This page collects calculated shear modulus, mean nearest-neighbour distance, band gap and formation energy for 10 crystals of space group C2/m. The calculations were carried out in GPAW 26.7.0 at the PBE level.

| crystal | shear modulus (GPa) | mean nearest-neighbour distance (Å) | band gap (eV) | formation energy (eV/atom) |
|---|---|---|---|---|
| KYC4 | 18 | 1.7644 | 2.21 | 0.0986 |
| Li2ScBiS4 | 25 | 2.6354 | 1.59 | -1.2549 |
| Cu2PdPt | 65 | 2.6625 | 0.00 | -0.1257 |
| LiAg3Cl4 | 7 | 2.7025 | 1.47 | -0.7847 |
| TaNbGa6 | 84 | 2.7080 | 0.00 | -0.2451 |
| Ca4SeCI2 | 22 | 2.7802 | 0.91 | -1.1559 |
| Ca4TeCI2 | 18 | 2.7975 | 0.92 | -1.0465 |
| Na3Ag2Cl5 | 10 | 2.8154 | 2.48 | -1.2887 |
| LiAg3Br4 | 9 | 2.8603 | 1.23 | -0.6823 |
| Cs2BrCl | 6 | 3.5824 | 4.44 | -1.9504 |

The highest shear modulus in the table is found for TaNbGa6 (84 GPa), the lowest for Cs2BrCl (6 GPa). Crystals with a higher shear modulus tend to have a smaller band gap.

KYC4 and LiAg3Br4 go against this. Although the shear modulus of KYC4 (18 GPa) is higher than that of LiAg3Br4 (9 GPa), a larger band gap is obtained for KYC4: 2.21 eV against 1.23 eV. The tendency is also broken by Li2ScBiS4 and Ca4TeCI2. With 25 GPa, the shear modulus of Li2ScBiS4 is higher than the 18 GPa of Ca4TeCI2, whereas its band gap of 1.59 eV is larger than the 0.92 eV of Ca4TeCI2. A mean shear modulus of 8 GPa is found for the 3 crystals that contain chlorine, compared with 34 GPa for the rest.